Listed: density, minimum direct gap and mean nearest-neighbour distance of 11 crystals that contain tungsten. All values were calculated with LDA in SIESTA.

```
crystal         density (g/cm³)  minimum direct gap (eV)  mean nearest-neighbour distance (Å)
Cu2WS4 (I-42m)            5.333                    1.693                               2.2460
CrW3O12 (Cm)              6.229                    0.989                               1.7622
WMoS4 (P-6m2)             6.697                    1.642                               2.3909
ScCuW2O8 (P2)             7.663                    1.037                               1.8832
WMo3Se8 (Imm2)            7.704                    1.235                               2.5287
AlCuW2O8 (P2)             8.069                    0.872                               1.8622
WMoSe4 (P-3m1)            8.318                    1.398                               2.5305
InCuW2O8 (P2)             8.326                    0.758                               1.8892
WSeS (Cm)                 8.798                    1.661                               2.4365
W2TeSe3 (P3m1)            9.719                    1.191                               2.5667
WTeSe (P-6m2)             9.876                    0.656                               2.6319
```

- WTeSe has the highest density (9.876 g/cm³) and Cu2WS4 the lowest density (5.333 g/cm³).
- Crystals with a higher density mostly have a larger mean nearest-neighbour distance as well.
- An exception is AlCuW2O8: its density is higher than that of Cu2WS4 (8.069 g/cm³ against 5.333 g/cm³), yet its mean nearest-neighbour distance is smaller (1.8622 Å against 2.2460 Å).
- The tendency is also not followed by InCuW2O8 when compared with WMo3Se8. Although a higher density is recorded for InCuW2O8 (8.326 g/cm³, against 7.704 g/cm³ for WMo3Se8), its mean nearest-neighbour distance of 1.8892 Å is smaller than that of WMo3Se8, which is 2.5287 Å.
- Mean density: 8.883 g/cm³ for the 5 crystals that contain selenium, 7.053 g/cm³ for all others.